A look at the elastic constant C13 and shear modulus of crystals that contain arsenic

Here are 12 crystals that contain arsenic, each with its elastic constant C13 and shear modulus. None of these numbers is measured. They come from PBEsol calculations that I ran in VASP 6.6.1.

| crystal | C13 (GPa) | shear modulus (GPa) |
|---|---|---|
| MgZnAsI (P3m1) | 10.97 | 8.8 |
| Ga2In3As2P3 (R3m) | 36.50 | 34.3 |
| In4AsPN2 (P-42m) | 72.82 | 31.1 |
| ZrAs (P6_3/mmc) | 100.94 | 70.2 |
| AlIn2As3 (P-3m1) | 64.83 | 24.4 |
| BSi2As (I-42d) | 70.40 | 83.3 |
| Ga4In3As7 (R3m) | 33.28 | 33.1 |
| MoSiAs (P4/nmm) | 120.84 | 89.6 |
| BaCa2AsP (P4mm) | 23.17 | 9.0 |
| CdSnAs2 (I-42d) | 44.80 | 23.8 |
| La2Be3As4 (P-6m2) | 32.45 | 28.2 |
| B4AsP3 (I-42m) | 79.47 | 153.8 |

I see a general tendency for the elastic constant C13 to be higher when the shear modulus is higher. It is a tendency, not a law. Ga4In3As7 and AlIn2As3 break the pattern. With 33.1 GPa, Ga4In3As7 has the higher shear modulus (against 24.4 GPa for AlIn2As3), while its elastic constant C13 of 33.28 GPa is lower than the 64.83 GPa of AlIn2As3. If I sort the table by shear modulus, B4AsP3 comes out on top at 153.8 GPa and MgZnAsI at the bottom at 8.8 GPa.